Here we look at 12 films with (010) faces that contain carbon. The table shows their surface energy and density of states near the Fermi level. We calculated these values with PBEsol, using VASP.

```
crystal         crystal structure    film  surface energy (J/m²)  DOS within 0.2 eV of the Fermi level (states/eV per atom)
Zr6CN5(010)                  Cmmm   6.9 Å                   1.48                                                      0.253
W2C(010)                     Pbcn   9.1 Å                   3.50                                                      0.552
Si7C(010)                      Cm   5.4 Å                   1.24                                                      0.215
HfTa2V2C5(010)               Immm   8.8 Å                   1.56                                                      0.374
Mo2C(010)                    Pbcn   9.0 Å                   3.36                                                      0.699
Ge5C3(010)                     Cm   8.4 Å                   0.54                                                      0.179
Zr4CN3(010)                  C2/m   8.0 Å                   2.92                                                      0.571
Sc3CoC4(010)                 Immm   6.4 Å                   2.61                                                      0.663
TaV2MoC4(010)                C2/m   4.5 Å                   3.34                                                      0.694
Hf2Ta3C5(010)                Immm   6.8 Å                   1.79                                                      0.207
Ti2Mo2CN(010)                Imm2   6.3 Å                   2.23                                                      0.953
V2C(010)                     Pbcn  11.4 Å                   3.71                                                      0.812
```

The density of states near the Fermi level is highest for Ti2Mo2CN(010). Its value is 0.953 states/eV per atom. The density of states near the Fermi level is lowest for Ge5C3(010). Its value is 0.179 states/eV per atom. Now compare the surface energy with the density of states near the Fermi level. Crystals with a higher surface energy mostly have a higher density of states near the Fermi level as well. This is a tendency, not a strict rule. Be careful with this trend. For W2C(010), the surface energy is 3.50 J/m² and the density of states near the Fermi level is 0.552 states/eV per atom. For Ti2Mo2CN(010), the surface energy is 2.23 J/m² and the density of states near the Fermi level is 0.953 states/eV per atom. Here the higher surface energy comes with a density of states near the Fermi level that is lower. Take the 3 crystals that contain molybdenum. Their density of states near the Fermi level averages 0.782 states/eV per atom. The other crystals average 0.425 states/eV per atom.